### Exercise: defect formation energy, maximum shift of a host atom and maximum atomic spin moment of point defects in crystals that contain molybdenum

The defect formation energy, maximum shift of a host atom and maximum atomic spin moment of 7 point defects in crystals that contain molybdenum are given below. These values come from calculations with r2SCAN+D3(BJ) in VASP.

```
crystal    crystal structure                                             defect  defect formation energy (eV)  max. shift of a host atom (Å)  max. spin moment of an atom (μB)
TiMoTe2S2              P-6m2                        S vacancy, cell of 23 atoms                          1.13                            1.4                              0.00
VMoSe2S2               P-6m2                 V-on-Mo antisite, cell of 24 atoms                          0.14                            0.0                              1.04
MoSeS                  P-3m1                       Se vacancy, cell of 23 atoms                          2.95                            0.1                              0.00
VMoS4                  P-6m2                       Mo vacancy, cell of 23 atoms                          7.17                            0.0                              1.03
WMoSeS3                 P3m1  Se-on-Mo antisite (next to 6 S), cell of 36 atoms                          6.29                            0.2                              0.03
WMoS4                  P-6m2                       Mo vacancy, cell of 23 atoms                          7.19                            0.0                              0.28
Mo4Se7S                 P3m1  Se-on-Mo antisite (site 1 of 4), cell of 36 atoms                          5.38                            0.2                              0.03
```

Compare any two crystals in the table. In most cases, the one with the larger maximum atomic spin moment has the smaller maximum shift of a host atom. The Se-on-Mo antisite in WMoSeS3 and the Se vacancy in MoSeS run against this tendency. Although the Se-on-Mo antisite in WMoSeS3 has the larger maximum atomic spin moment (0.03 μB, compared with 0.00 μB for the Se vacancy in MoSeS), its maximum shift of a host atom of 0.2 Å is larger than the 0.1 Å of the Se vacancy in MoSeS.

All defects here carry no charge. The energies refer to exchange of atoms with the pure elements.